Calculated densities of states near the Fermi level for crystals of two elements

The values of densities of states near the Fermi level shown here for 14 crystals of two elements were obtained from calculations with PBE+SOC, run in Elk 10.4.9. The calculations start from structures that had previously been relaxed with PBE. The mean atomic mass depends only on the formula of a crystal and is therefore not part of the calculated results.

| crystal | mean atomic mass (u) | DOS within 0.2 eV of the Fermi level (states/eV per atom) |
|---|---|---|
| YSb (rock salt) | 105.3 | 0.15 |
| MgAg3 (Cu3Au type) | 87.0 | 0.30 |
| Rh2P (antifluorite) | 78.9 | 0.33 |
| Ga2Au (antifluorite) | 112.1 | 0.33 |
| Ir2P (antifluorite) | 138.5 | 0.35 |
| LiGa2 (fluorite) | 48.8 | 0.39 |
| ScGa3 (Cu3Au type) | 63.5 | 0.42 |
| GaGe (NiAs type) | 71.2 | 0.45 |
| GeSn (NiAs type) | 95.7 | 0.52 |
| Co2P (antifluorite) | 49.6 | 0.55 |
| NbW (CsCl type) | 138.4 | 0.59 |
| SrTl (CsCl type) | 146.0 | 0.60 |
| MgZr (WC type) | 57.8 | 0.65 |
| TaGe (zinc blende) | 126.8 | 0.88 |

No clear connection between mean atomic mass and density of states near the Fermi level can be seen among these crystals.